Calculated maximum gap near the Fermi level and defect formation energy for point defects in crystals that contain tin

Here are calculated values for 11 point defects in crystals that contain tin, covering maximum gap near the Fermi level and defect formation energy, obtained with PBE using GPAW.

```
crystal,crystal structure,defect,max. gap near the Fermi level (eV),defect formation energy (eV)
Ge3Sn3N8,P-6,"Ge-on-Sn antisite, cell of 28 atoms",0.59,-0.7
BaSnO3,Cmmm,"O vacancy (site 2 of 2), −1.2% biaxial strain in the (110) plane, cell of 29 atoms",0.61,3.7
BaSn2PbO6,Amm2,"Pb-on-Sn antisite, cell of 30 atoms",0.70,2.6
GeSn3O8,Immm,"Sn vacancy (site 2 of 2), cell of 23 atoms",0.74,11.5
Ba3ZrSnO7,I4mm,"O vacancy (next to 1 Sn and 1 Zr), cell of 23 atoms",0.78,4.5
Si5SnC6,P3m1,"C-on-Si antisite (site 3 of 5), cell of 48 atoms",0.81,4.2
ZnCdSn2O6,R3,"Zn-on-Cd antisite, cell of 40 atoms",1.09,-0.2
Si3Sn2C5,Cm,"Si-on-Sn antisite (site 1 of 2), cell of 30 atoms",1.21,-2.0
Si3GeSn2N8,Pm,"N vacancy (site 7 of 8), cell of 27 atoms",1.28,1.1
Si7SnC8,Pm,"H interstitial, cell of 33 atoms",1.82,2.7
HfGe2SnO8,C222,"Sn-on-Ge antisite, cell of 36 atoms",2.01,-0.2
```

Comparing the defect formation energy with the maximum gap near the Fermi level row by row, no consistent pattern shows up. Looking at the maximum gap near the Fermi level, the extremes are the Sn-on-Ge antisite in HfGe2SnO8 at 2.01 eV and the Ge-on-Sn antisite in Ge3Sn3N8 at 0.59 eV. The 3 crystals that contain barium have a mean maximum gap near the Fermi level of 0.70 eV, against 1.19 eV for the rest.